For each of 7 point defects in crystals that contain zinc, the table gives the distance to the site's neighbours and gap between filled and empty levels, computed with r2SCANh using the unnamed code.

```
crystal      crystal structure                      defect  mean distance to neighbours (Å)  gap between filled and empty levels (eV)
ZnIn2SnAs4               I-42m   P-doped, cell of 32 atoms                            2.521                                       0.7
Cu2ZnSnSe4                 I-4  Te-doped, cell of 32 atoms                            2.725                                       0.7
Zn2PN3                  Cmc2_1                      25% Sb                            1.954                                       3.0
ZnCu2SiSe4              Pmn2_1                    12.5% Cd                            2.632                                       1.6
ZnS                     P6_3mc   W-doped, cell of 48 atoms                            2.342                                       0.9
ZnAg2SiO4                   Pc  Cd-doped, cell of 32 atoms                            2.151                                       1.7
ZnCuAgSnSe4                I-4  Ge-doped, cell of 32 atoms                            2.405                                       0.8
```

Where the distance to the site's neighbours is larger, the gap between filled and empty levels is usually smaller. The comparison of ZnCu2SiSe4 with 12.5% Cd with Ge-doped ZnCuAgSnSe4 goes against the trend. With 2.632 Å to 2.405 Å, ZnCu2SiSe4 with 12.5% Cd has the larger distance to the site's neighbours, but with 1.6 eV to 0.8 eV, its gap between filled and empty levels is the larger of the two.